The following table gives density, formation energy, maximum zone-centre phonon frequency without LO shift and mean nearest-neighbour distance for 12 crystals of space group Amm2. Each value is a calculated one. The method is MACE-MPA-0, and the program is MACE 0.3.16.

```
crystal       density (g/cm³)  formation energy (eV/atom)  max. phonon at Γ, no LO shift (cm⁻¹)  mean nearest-neighbour distance (Å)
GeSiO3                   3.91                     -2.0265                                 869.9                                1.771
CaTi2SnO6                4.32                     -2.8985                                 795.2                                1.962
Sr2ZrSnO6                5.57                     -2.8461                                 734.6                                2.198
ScNbGe2O6                4.40                     -2.3250                                 704.6                                1.945
ZrHfGe2O6                5.83                     -2.4964                                 695.7                                1.975
HfGeO3                   6.97                     -2.5603                                 580.9                                1.974
KYHf2S6                  4.52                     -1.4965                                 405.7                                2.605
Zn3Ni10Si3               7.92                     -0.3655                                 387.2                                2.362
Ta2Au2P3Cl3              8.08                     -0.4053                                 337.5                                2.481
La2Al4Ni3Ag3             6.69                     -0.3959                                 335.2                                2.635
Ni5CuBi2                11.00                      0.1186                                 212.9                                2.558
Ni2AuSn                 11.81                     -0.0352                                 192.5                                2.666
```

- The formation energy ranges from -2.8985 eV/atom for CaTi2SnO6 to 0.1186 eV/atom for Ni5CuBi2.
- There is an inverse trend between the formation energy and the maximum zone-centre phonon frequency without LO shift. Crystals with a higher formation energy mostly show a lower maximum zone-centre phonon frequency without LO shift.
- An exception is GeSiO3. Its formation energy of -2.0265 eV/atom is higher than the -2.5603 eV/atom of HfGeO3. Its maximum zone-centre phonon frequency without LO shift of 869.9 cm⁻¹ is higher than the 580.9 cm⁻¹ of HfGeO3.
- The mean formation energy is -2.5255 eV/atom for the 6 crystals that contain oxygen. It is -0.4300 eV/atom for the remaining ones.